### Crystals of space group Cc: calculated bulk modulus, longitudinal speed of sound and maximum zone-centre phonon frequency without LO shift

Listed below are 17 crystals of space group Cc together with their bulk modulus, longitudinal speed of sound and maximum zone-centre phonon frequency without LO shift, as calculated with PET-OMat-S in UPET.

```
crystal   bulk modulus (GPa)  longitudinal speed of sound (km/s)  max. phonon at Γ, no LO shift (cm⁻¹)
InAuSn3                 49.6                                 2.8                                130.42
MgMnZnN3               135.9                                 6.9                                766.08
InAgSeS                 47.0                                 3.6                                286.93
NbAlBi                  85.8                                 4.1                                300.85
ScAlAsP                 63.8                                 5.3                                378.64
ZrHfSi3                132.2                                 5.4                                370.56
Hf2SiN4                158.0                                 5.4                                867.69
ZnSiAsP                 75.6                                 5.9                                460.95
BeCd2Se3                51.7                                 4.0                                451.33
InCuSeS                 58.4                                 4.2                                285.26
AlAgSeS                 56.9                                 4.3                                411.39
Ge2SnN4                145.7                                 6.4                                813.90
TiMoN2                 268.8                                 8.2                                613.47
Au2SiS3                 15.8                                 2.5                                518.25
GaCuSeS                 66.7                                 4.7                                318.31
Nb3AsP2                175.0                                 6.7                                374.39
NbGaBi                  86.9                                 3.9                                234.10
```

As a rule, crystals with a higher bulk modulus also tend to have a higher longitudinal speed of sound, though the tendency is not strict. The tendency breaks down for NbGaBi and ScAlAsP: NbGaBi has the higher bulk modulus of the two (86.9 GPa against 63.8 GPa), yet its longitudinal speed of sound (3.9 km/s) is lower than that of ScAlAsP (5.3 km/s).

A further exception involves NbAlBi and AlAgSeS: NbAlBi has the higher bulk modulus (85.8 GPa against 56.9 GPa), yet its longitudinal speed of sound is lower than that of AlAgSeS (4.1 km/s against 4.3 km/s). The longitudinal speed of sound is highest for TiMoN2 (8.2 km/s) and lowest for Au2SiS3 (2.5 km/s). It should be kept in mind that some of these crystals exist only on paper. The calculations do not show whether each of them can actually be made.